Listed below are 10 crystals of space group R3m together with their volume per atom, elastic constant C11 and elastic constant C13, as calculated in tblite at the GFN1-xTB level.

| crystal | volume per atom (Å³) | C11 (GPa) | C13 (GPa) |
|---|---|---|---|
| AlIn6As3P4 | 26.2 | 89.73 | 42.83 |
| Ga2In3AsP4 | 24.7 | 108.90 | 44.39 |
| Ga5In2As7 | 24.4 | 92.98 | 37.38 |
| AlGa4As5 | 23.6 | 100.22 | 32.03 |
| Al3Ga4InAs8 | 23.2 | 97.21 | 34.02 |
| Al4GaAs5 | 22.1 | 108.79 | 38.75 |
| Al7As5P2 | 21.5 | 116.62 | 39.44 |
| Al2AsP | 21.4 | 122.05 | 38.04 |
| Ge3C | 18.6 | 117.73 | 60.27 |
| VGa3O7 | 11.9 | 167.35 | 70.77 |

The largest volume per atom in the table belongs to AlIn6As3P4, at 26.2 Å³, and the smallest to VGa3O7, at 11.9 Å³. There is a tendency, rather than a strict rule, for a higher elastic constant C11 to accompany a smaller volume per atom.

The trend does not hold for Ga2In3AsP4 and Al3Ga4InAs8. Although the elastic constant C11 of Ga2In3AsP4 is higher (108.90 GPa against 97.21 GPa), its volume per atom of 24.7 Å³ is larger than the 23.2 Å³ of Al3Ga4InAs8. Averaged over the 4 crystals that contain indium, the volume per atom is 24.6 Å³. For the remaining crystals it is 19.9 Å³.